**Computed work function and density of states near the Fermi level: films with (001) faces**

PBE calculations in GPAW give the work function and density of states near the Fermi level shown below for 19 films with (001) faces. Prior to these runs, each structure was relaxed with PBEsol.

| crystal | crystal structure | film | work function (eV) | DOS within 0.2 eV of the Fermi level (states/eV per atom) |
|---|---|---|---|---|
| Pt2Mo(001) | Immm | 16.5 Å | 5.4 | 0.77 |
| Ni3IrSi4(001) | – | 9 Å, Ir at the surface | 4.8 | 0.41 |
| WMo(001) | Pmmm | 15.6 Å | 4.6 | 0.65 |
| InP(001) | rock salt | 13.6 Å | 4.6 | 0.52 |
| TiAlSi(001) | – | 7 Å, Al at the surface | 4.4 | 0.82 |
| GeSn(001) | Pmma | 18.5 Å, H-capped | 4.4 | 0.05 |
| MnAl2FeSn2(001) | P-4m2 | 12.0 Å | 4.4 | 0.60 |
| NiGe(001) | – | 12 Å, Ge at the surface | 4.4 | 0.46 |
| RuO2(001) | rutile | 7.7 Å | 4.4 | 0.49 |
| NbWSi4(001) | I4_1/amd | 8.0 Å | 4.3 | 0.42 |
| NbSi2(001) | I4/mmm | 12.3 Å | 4.2 | 0.36 |
| Al5Co(001) | P2/m | 6.5 Å | 4.1 | 0.59 |
| TiNbSi4(001) | – | 8 Å, Nb at the surface | 4.0 | 0.77 |
| AlNi4Ge3(001) | – | 12 Å, Al at the surface | 3.9 | 0.32 |
| In(001) | – | 9 Å, In at the surface | 3.9 | 0.57 |
| TiSiGe(001) | C2/c | 8.6 Å | 3.9 | 0.85 |
| Ti3Nb2N5(001) | Immm | 15.2 Å | 3.5 | 0.48 |
| Sr2AuC(001) | – | 10 Å, Au at the surface | 2.9 | 0.95 |
| ScS(001) | rock salt | 10.3 Å | 2.8 | 0.64 |

Sr2AuC(001) shows the highest density of states near the Fermi level here (0.95 states/eV per atom), while GeSn(001) shows the lowest (0.05 states/eV per atom). No clear link between the work function and the density of states near the Fermi level appears here. Mean density of states near the Fermi level: 0.73 states/eV per atom for the 4 crystals that contain titanium, 0.52 states/eV per atom for the others.